We consider 11 crystals that contain strontium. Their band gaps were computed in VASP at the r2SCAN level and are listed below. Before these calculations, all structures were relaxed with PBE. Unlike the other columns, the mean atomic mass requires no calculation. The formula determines it.

| crystal | structure | mean atomic mass (u) | band gap (eV) |
|---|---|---|---|
| Sr3ZrTi2O9 | P4/mmm | 39.59 | 2.161 |
| BaSrTi2O6 | P4/mmm | 41.67 | 2.103 |
| BaSrZrTiO6 | Pmmm | 46.00 | 2.663 |
| SrRuNO2 | P4/mmm | 46.94 | 0.000 |
| SrRuO3 | Imma | 47.34 | 0.000 |
| SrSi2 | P4_332 | 47.93 | 0.000 |
| SrTi2PbO6 | I-42m | 48.65 | 2.300 |
| SrHfO3 | Cmcm | 62.82 | 4.473 |
| BaSrPb2O6 | P4/mmm | 73.53 | 0.000 |
| SrSnSe3 | Pnma | 88.65 | 0.578 |
| BaSrIn4Bi4 | P-3m1 | 152.01 | 0.224 |

The table gives no sign of a clear link between the band gap and the mean atomic mass. The mean band gap is 2.307 eV among the 4 crystals that contain titanium. It is 0.754 eV among all other entries.